# Calculated lattice parameter a, density of states near the Fermi level and formation energy of crystals with the Heusler structure

Listed below are the lattice parameter a, density of states near the Fermi level and formation energy of 14 crystals with the Heusler structure, as obtained from calculations at the LDA level with ABINIT. The mean atomic mass given in the table is not a calculated quantity. It follows directly from the chemical formula.

```
crystal  a (Å)  DOS within 0.2 eV of the Fermi level (states/eV per atom)  mean atomic mass (u)  formation energy (eV/atom)
Al2NiRh   5.80                                                        0.6                  53.9                     -0.8596
Al2NiAg   5.97                                                        0.2                  55.1                     -0.3200
VCdFe2    5.82                                                        0.9                  68.8                      0.2323
ScAlPd2   6.24                                                        0.5                  71.2                     -0.9803
TiAlPd2   6.12                                                        0.8                  71.9                     -0.7885
YInCu2    6.46                                                        0.3                  82.7                     -0.3609
ZrAlPd2   6.33                                                        0.7                  82.8                     -0.8307
TiNbMo2   6.27                                                        1.0                  83.2                     -0.1164
YCu2Pb    6.58                                                        0.3                 105.8                     -0.2172
TaNbMo2   6.34                                                        0.6                 116.4                     -0.1666
NbWMo2    6.29                                                        0.5                 117.2                     -0.1109
HfAlAu2   6.47                                                        0.3                 149.9                     -0.5861
HfZnAu2   6.42                                                        0.4                 159.5                     -0.5056
HfGaAu2   6.47                                                        0.3                 160.5                     -0.4622
```

A positive relation between mean atomic mass and lattice parameter a is apparent. Crystals whose mean atomic mass is higher generally have a larger lattice parameter a, though not in every case. NbWMo2 and YInCu2 go against this tendency. NbWMo2 has the higher mean atomic mass of the two (117.2 u against 82.7 u). Yet its lattice parameter a is smaller: 6.29 Å against 6.46 Å.